Here we report calculated surface energy and work function for 17 films with (001) faces. All values come from LDA calculations run in CP2K 2026.2.

| crystal | crystal structure | film | surface energy (J/m²) | work function (eV) |
|---|---|---|---|---|
| ZnBi(001) | Pbca | 12.3 Å | 0.297 | 4.35 |
| GeSb(001) | rock salt | 5.7 Å | 0.326 | 4.79 |
| CuS2(001) | Pa-3 | 11.4 Å | 0.440 | 5.24 |
| MnSe(001) | rock salt | 12.8 Å | 0.576 | 3.90 |
| GaAlP2(001) | Pmmn | 21.6 Å | 0.768 | 5.11 |
| In2Ni3Bi2(001) | C2/m | 10.2 Å | 0.960 | 4.48 |
| Al2GaAs3(001) | Immm | 5.6 Å | 1.150 | 4.65 |
| YN(001) | rock salt | 14.5 Å | 1.289 | 3.55 |
| CoGe(001) | P2_13 | 4.6 Å | 1.655 | 4.58 |
| TiN(001) | rock salt | 6.4 Å | 1.753 | 3.20 |
| ZrN(001) | rock salt | 6.8 Å | 1.821 | 2.60 |
| VO2(001) | rutile | 4.2 Å | 1.952 | 5.00 |
| Cu(001) | fcc | 7.1 Å | 1.957 | 4.93 |
| Ti2N(001) | I4_1/amd | 10.9 Å | 2.372 | 3.75 |
| TiSi(001) | Pnma | 9.8 Å | 2.869 | 4.21 |
| Ni(001) | fcc | 3.5 Å | 2.900 | 5.20 |
| CoB(001) | Pnma | 5.8 Å | 3.791 | 5.30 |

- The work function ranges from 2.60 eV for ZrN(001) to 5.30 eV for CoB(001).
- Knowing the surface energy of a crystal in this set says little about its work function.
- The mean work function is 3.27 eV among the 4 entries that contain nitrogen and 4.75 eV among those that do not.